This table holds calculated formation energy and mean nearest-neighbour distance for 13 crystals of space group Amm2. I ran the calculations in VASP at the AM05 level.

| crystal | formation energy (eV/atom) | mean nearest-neighbour distance (Å) |
|---|---|---|
| TiAl2CoNi2 | -0.566 | 2.46 |
| Ta3VSe10 | -0.289 | 2.36 |
| MnNi2Pd3Ge3 | -0.351 | 2.46 |
| Ni2Pt4Si3 | -0.710 | 2.36 |
| Li6SbAs | -0.627 | 2.59 |
| Ta2Mo2Si5Ge3 | -0.446 | 2.65 |
| LiNi3Cu3Ge | -0.106 | 2.48 |
| Al3NiCuRh | -0.666 | 2.51 |
| Ta3VS10 | -0.473 | 2.23 |
| Nb2Mo2Si5Ge3 | -0.492 | 2.65 |
| Ti2Mo2Si5Ge3 | -0.480 | 2.62 |
| TaAl2CoNi2 | -0.438 | 2.49 |
| Pd2Pt4Si3 | -0.716 | 2.44 |

Knowing the mean nearest-neighbour distance of a crystal in this table tells little about its formation energy. The 5 crystals that contain germanium have a mean formation energy of -0.375 eV/atom, the others one of -0.561 eV/atom.